Computed volume per atom, maximum zone-centre phonon frequency without LO shift and elastic constant C11 of crystals that contain germanium

The table lists the volume per atom, maximum zone-centre phonon frequency without LO shift and elastic constant C11 of 9 crystals that contain germanium, calculated with PBE+D3(BJ) in CP2K. The mean atomic mass is given by the composition alone and requires no calculation of the crystal.

| crystal | volume per atom (Å³) | max. phonon at Γ, no LO shift (cm⁻¹) | C11 (GPa) | mean atomic mass (u) |
|---|---|---|---|---|
| ZnGeN2 (R3m) | 11.8 | 738.7 | 267.58 | 41.5 |
| SrCaGe2O6 (P4/mmm) | 11.1 | 731.9 | 288.90 | 36.9 |
| Ge3C (P3m1) | 17.5 | 637.2 | 144.19 | 57.5 |
| ZnGeN2 (P-6m2) | 13.2 | 636.3 | 236.43 | 41.5 |
| SrGe2PbO6 (P4/mmm) | 11.7 | 634.2 | 262.35 | 53.6 |
| SiGe9 (I-4m2) | 23.0 | 385.7 | 135.86 | 68.2 |
| GeSeS (P3m1) | 20.8 | 351.0 | 136.99 | 61.2 |
| CdGeCl6 (R3) | 25.2 | 293.6 | 39.90 | 49.7 |
| RbGeIBr2 (P4/mmm) | 35.4 | 76.9 | 54.87 | 89.0 |

The elastic constant C11 ranges from 39.90 GPa for CdGeCl6 to 288.90 GPa for SrCaGe2O6. As the volume per atom increases, the elastic constant C11 tends to decrease. ZnGeN2 (R3m) has a larger volume per atom than SrGe2PbO6 (11.8 Å³ against 11.7 Å³), yet its elastic constant C11 is higher, at 267.58 GPa against 262.35 GPa.